**Calculated minimum direct gaps of crystals of space group P3m1**

Below are calculated values for 9 crystals of space group P3m1. The table gives the minimum direct gaps, computed with r2SCAN in VASP. All structures come from an earlier relaxation with LDA. Unlike the other columns, the mean atomic mass was not calculated. It is taken from the formula.

| crystal | minimum direct gap (eV) | mean atomic mass (u) |
|---|---|---|
| Al2AsP | 2.52 | 40 |
| Ga2InN3 | 0.93 | 49 |
| Ga7InP8 | 1.33 | 53 |
| Ga3AsP2 | 1.83 | 58 |
| Ga2AsP | 1.13 | 61 |
| In3AsP2 | 0.82 | 80 |
| In2AsP | 0.67 | 84 |
| AlGa2Sb3 | 0.81 | 89 |
| HgPbTeSe | 0.56 | 154 |

At the top of the range in minimum direct gap is Al2AsP, with 2.52 eV. At the bottom is HgPbTeSe, with 0.56 eV. In general, a higher mean atomic mass goes with a smaller minimum direct gap.

An exception to the trend: Ga3AsP2 has a higher mean atomic mass than Ga2InN3 (58 u against 49 u), but a larger minimum direct gap (1.83 eV against 0.93 eV). Down the group, the minimum direct gap falls without a break: Al2AsP 2.52 eV, Ga2AsP 1.13 eV, In2AsP 0.67 eV.